# Calculated electron affinity, ionisation energy and band gap of sheets that contain selenium

The table covers 9 sheets that contain selenium. Each row gives electron affinity, ionisation energy and band gap as calculated with LAK, using VASP. Before these calculations, r2SCAN+D3(BJ) serves to relax the crystal structures.

\begin{tabular}{lrrrr}
\hline
crystal & form & electron affinity (eV) & ionisation energy (eV) & band gap (eV) \\
\hline
ZrHf4Se10 & 2 layers & 4.93 & 5.942 & 1.016 \\
GaSe & single layer & 3.18 & 6.110 & 2.933 \\
Sn2Se3S & 2 layers & 5.06 & 6.379 & 1.323 \\
Sb2Te2Se & single layer & 4.12 & 5.040 & 0.924 \\
ZrSeS & 2 layers & 5.21 & 6.251 & 1.040 \\
W2TeSe3 & 2 layers & 3.86 & 5.259 & 1.394 \\
ZrSn3Se8 & 2 layers & 5.58 & 6.436 & 0.859 \\
ZrPtSn2Se8 & 2 layers & 5.27 & 6.136 & 0.863 \\
Sb4Te5Se & 2 layers & 4.10 & 4.671 & 0.574 \\
\hline
\end{tabular}

The ionisation energy ranges from 4.671 eV for Sb4Te5Se up to 6.436 eV for ZrSn3Se8. On the whole, the electron affinity rises with the ionisation energy: where the ionisation energy is higher, the electron affinity tends to be larger too. GaSe and Sb2Te2Se go against this: GaSe has the higher ionisation energy (6.110 eV against 5.040 eV), yet its electron affinity is smaller, 3.18 eV against 4.12 eV. Of the crystals in the table, 3 contain tellurium. Their mean ionisation energy is 4.990 eV, against 6.209 eV for the others.